## Films with (0001) faces and their calculated surface energy and density of states near the Fermi level

Calculated values of the surface energy and density of states near the Fermi level are reported for 9 films with (0001) faces. All calculations were performed with ABINIT at the PBE level.

```
crystal      crystal structure    film  surface energy (J/m²)  DOS within 0.2 eV of the Fermi level (states/eV per atom)
Ti(0001)                   hcp  20.9 Å                    1.9                                                       1.38
Ir2Ru(0001)          CdI2 type   6.7 Å                    2.0                                                       1.31
Ru(0001)                   hcp  17.2 Å                    2.6                                                       1.02
Pb(0001)                   hcp  14.6 Å                    0.3                                                       0.69
In(0001)                  R-3m   9.8 Å                    0.3                                                       0.51
Al2Cu(0001)          CdI2 type  18.7 Å                    1.2                                                       0.40
LiAg2(0001)              P-3m1   6.8 Å                    0.6                                                       0.32
Ag(0001)              P6_3/mmc  16.7 Å                    0.7                                                       0.29
Rb3Bi(0001)           P6_3/mmc  17.4 Å                    0.1                                                       0.13
```

The highest surface energy is found for Ru(0001) (2.6 J/m²), the lowest for Rb3Bi(0001) (0.1 J/m²). Crystals with a higher density of states near the Fermi level tend to show a higher surface energy as well. An exception is provided by Pb(0001) and Ag(0001): Pb(0001) has the higher density of states near the Fermi level (0.69 states/eV per atom against 0.29 states/eV per atom), yet its surface energy is lower (0.3 J/m² against 0.7 J/m²).